# Table of lattice parameter b and volume per atom for crystals of space group Fddd that contain boron

The table lists the lattice parameter b and volume per atom of 8 crystals of space group Fddd that contain boron, all calculated with PBE+U in VASP 6.6.1.

| crystal | b (Å) | volume per atom (Å³) |
|---|---|---|
| Eu2MgSi2B | 14.002 | 22.05 |
| EuAu2B2 | 10.341 | 17.04 |
| EuOs2B2 | 9.274 | 15.42 |
| EuIr2B2 | 9.416 | 15.40 |
| GdRe2B2 | 9.133 | 15.22 |
| GdOs2B2 | 9.012 | 14.94 |
| GdIr2B2 | 9.343 | 14.93 |
| GdRu2B2 | 9.006 | 14.60 |

We find the largest lattice parameter b for Eu2MgSi2B, at 14.002 Å, and the smallest lattice parameter b for GdRu2B2, at 9.006 Å. On the whole, the crystals with the larger lattice parameter b also have the larger volume per atom. Compare GdIr2B2 and GdRe2B2. The lattice parameter b of GdIr2B2 is larger, 9.343 Å against 9.133 Å, but its volume per atom is smaller: 14.93 Å³ against 15.22 Å³.